## Calculated elastic constant C13 and volume per atom for crystals that contain copper

Table of elastic constant C13 and volume per atom, calculated with PET-MAD-S 1.6+D3(BJ) in UPET 0.3.1, covering 14 crystals that contain copper.

```
crystal             C13 (GPa)  volume per atom (Å³)
K5CuS3 (P-62m)          -0.60                30.717
AlCuTe2 (P3m1)          29.17                27.068
CuBiAsCl (P3m1)          7.43                26.780
CuBiPCl (P3m1)          13.60                25.515
CuAgBrCl (P3m1)         42.35                23.788
GaCuTeS (R3m)           31.09                22.426
AlCuTeS (P-4)           55.93                22.161
CdCu2SiSe4 (I-42m)      56.46                22.008
GaCuSe2 (I-42d)         55.97                21.489
GaCd2CuS4 (I-42m)       64.04                21.459
Cu2AgPSe4 (I-42m)       54.33                21.341
Cu2HgSiS4 (I-42m)       65.99                18.853
Zn2GaCuS4 (I-42m)       66.60                18.796
Be2GaCuS4 (I-42m)       72.21                16.184
```

In crystals whose elastic constant C13 is higher, the volume per atom is mostly smaller. Against the trend, CdCu2SiSe4 has a volume per atom of 22.008 Å³, larger than the 21.341 Å³ of Cu2AgPSe4, even though its elastic constant C13 of 56.46 GPa is higher than the 54.33 GPa of Cu2AgPSe4. Mean elastic constant C13: 21.13 GPa for the 3 crystals that contain chlorine, 50.11 GPa for the rest.